Below are calculated values of the effective hole mass and band gap for 8 crystals that contain oxygen, obtained with LDA in SIESTA 5.4.2. The geometries used here come from earlier relaxations with PBEsol. The mean atomic mass is not a result of the calculations but follows directly from the formula.

```
crystal      structure  hole mass (mₑ)  mean atomic mass (u)  band gap (eV)
Li2TaNbO6         Pmm2             1.6                 38.37            1.7
Sc2TaNbO8         Pnc2             1.9                 40.98            2.8
AuBiO3            Ama2             0.9                 90.79            0.8
Al2Ga2SiO8        C2/m             3.2                 26.88            3.3
NbAlO4            Pnc2             2.0                 30.65            3.0
YSc3Si6N8O6         Cm             1.6                 25.01            2.4
ZnSnBi2O6           R3             2.1                 69.80            3.0
Hf2SiGeO8        P-4m2             3.4                 48.81            2.6
```

At one end of the range sits Al2Ga2SiO8, whose band gap is 3.3 eV, and at the other end sits AuBiO3, with 0.8 eV. On the whole, crystals with a larger band gap also tend to have a larger effective hole mass, although the trend is not without exceptions. NbAlO4 and Hf2SiGeO8 run against this tendency. Although the band gap of NbAlO4 is larger, 3.0 eV as against 2.6 eV, its effective hole mass (2.0 mₑ) is smaller than that of Hf2SiGeO8 (3.4 mₑ).

Band gaps calculated with LDA are usually smaller than measured ones.